Using PBEsol in CP2K 2026.2, density of states near the Fermi level, volume per atom and density were calculated for 7 crystals of space group Amm2 that contain boron, and the table gives the results. Mean atomic masses are taken from the formula and are not results of the calculations.

| crystal | mean atomic mass (u) | DOS within 0.2 eV of the Fermi level (states/eV per atom) | volume per atom (Å³) | density (g/cm³) |
|---|---|---|---|---|
| CoPtB2 | 68.9 | 0.4 | 9.178 | 12.47 |
| FePtB2 | 68.1 | 0.4 | 9.284 | 12.19 |
| CoNiB2 | 34.8 | 0.5 | 7.725 | 7.48 |
| FeCoB2 | 34.1 | 0.7 | 7.693 | 7.36 |
| FeNiB2 | 34.0 | 0.4 | 7.803 | 7.24 |
| Al2B2SbN3 | 29.9 | 0.2 | 14.434 | 3.44 |
| Al2B2AsN3 | 24.1 | 0.1 | 12.208 | 3.27 |

CoPtB2 shows the highest density here (12.47 g/cm³), Al2B2AsN3 the lowest (3.27 g/cm³). Ranking the crystals by density gives the same sequence as ranking them by mean atomic mass, with no exception.